The maximum shift of a host atom, defect formation energy and outward shift of the neighbours of point defects in crystals that contain carbon

What follows is a table of 12 point defects in crystals that contain carbon with their maximum shift of a host atom, defect formation energy and outward shift of the neighbours, each value calculated with PET-MAD-S 1.6 in UPET 0.3.1.

```
crystal	crystal structure	defect	max. shift of a host atom (Å)	defect formation energy (eV)	mean outward shift of neighbours (Å)
TaC	P3m1	Ta vacancy (site 1 of 5), cell of 29 atoms	0.73	3.6	0.327
Ge3C	P6_3mc	Ge-on-C antisite, cell of 32 atoms	0.40	-2.1	0.251
WSiC2	R3m	C-on-W antisite, cell of 28 atoms	0.31	2.9	-0.210
SiC	P6_3mc	C-on-Si antisite (site 2 of 2), cell of 32 atoms	0.20	4.6	-0.170
Nb2PC	P6_3/mmc	P-on-C antisite, cell of 32 atoms	0.18	0.7	0.175
NbSiC2	P3m1	Nb vacancy (site 1 of 3), cell of 47 atoms	0.17	4.6	0.058
TaSiC2	P6_3mc	C vacancy (next to 1 Si and 3 Ta), cell of 31 atoms	0.16	1.4	-0.116
ZrHfCN	P4/mmm	Hf vacancy, cell of 31 atoms	0.11	4.2	0.113
Hf2TiC3	P-3m1	Ti vacancy, cell of 23 atoms	0.08	9.5	0.083
BAsC2	Pmm2	C-on-B antisite, +1% biaxial strain in the (100) plane, cell of 32 atoms	0.06	2.0	-0.062
TaNbC2	P4/mmm	Ta vacancy, cell of 31 atoms	0.05	4.0	0.000
Zr3HfC4	Pm-3m	Zr-on-Hf antisite, cell of 32 atoms	0.01	0.1	0.011
```

No crystal in the table has a defect formation energy above that of the Ti vacancy in Hf2TiC3, which is 9.5 eV, or below that of the Ge-on-C antisite in Ge3C, which is −2.1 eV. In this set of crystals, knowing the defect formation energy tells you little about the outward shift of the neighbours. These are neutral defects, and their energies assume the atoms are exchanged with the pure elements.